### Crystals of space group I-4 compared by effective hole mass, minimum optical phonon frequency, maximum zone-centre phonon frequency without LO shift and band gap

Here we give calculated effective hole mass, minimum optical phonon frequency, maximum zone-centre phonon frequency without LO shift and band gap for 16 crystals of space group I-4. All values come from r2SCAN runs in the unnamed plane-wave code.

```
crystal     hole mass (mₑ)  min. optical phonon at Γ (cm⁻¹)  max. phonon at Γ, no LO shift (cm⁻¹)  band gap (eV)
ZnAg2GeTe4           0.129                               28                                213.75           0.41
MnGaInTe4            0.263                               52                                204.87           0.93
AlGaCu2Te4           0.247                               61                                303.34           0.96
CdAgAuSiS4           0.859                              -37                                494.18           0.99
Be2SiSnP4            0.271                              140                                598.17           1.17
CdCuAgSiS4           0.591                               46                                497.19           1.27
MgBeSi2As4           0.271                              100                                476.04           1.48
ZnCuAgSiS4           0.592                               62                                496.49           1.54
Al5Sb4As             0.216                               88                                327.89           1.54
LiIn2AgS4            0.562                               52                                350.68           1.75
GaAgSnS4             1.801                               55                                354.44           1.87
AlGaAg2S4            0.742                               36                                433.18           2.04
Mg2SiSnN4            1.098                              236                                786.74           2.64
K2GaInS4             0.820                               59                                361.83           2.74
LuYV2O8              2.172                              128                                845.28           3.06
LiAl2AgS4            1.594                               69                                441.38           3.28
```

The largest band gap in the table belongs to LiAl2AgS4 (3.28 eV), the smallest to ZnAg2GeTe4 (0.41 eV). Crystals with a larger band gap tend to have a larger effective hole mass as well. Compare LiIn2AgS4 and CdAgAuSiS4: LiIn2AgS4 has the larger band gap, 1.75 eV against 0.99 eV, yet its effective hole mass of 0.562 mₑ is smaller than the 0.859 mₑ found for CdAgAuSiS4. A further case is Al5Sb4As against Be2SiSnP4. With 1.54 eV, Al5Sb4As has the larger band gap (against 1.17 eV), but its effective hole mass is smaller, at 0.216 mₑ compared with 0.271 mₑ. Mean band gap: 0.77 eV for the 3 crystals that contain tellurium, 1.95 eV for the others. In the phonon frequencies listed here, a negative value marks an imaginary mode. Such a mode means the structure is not stable as given.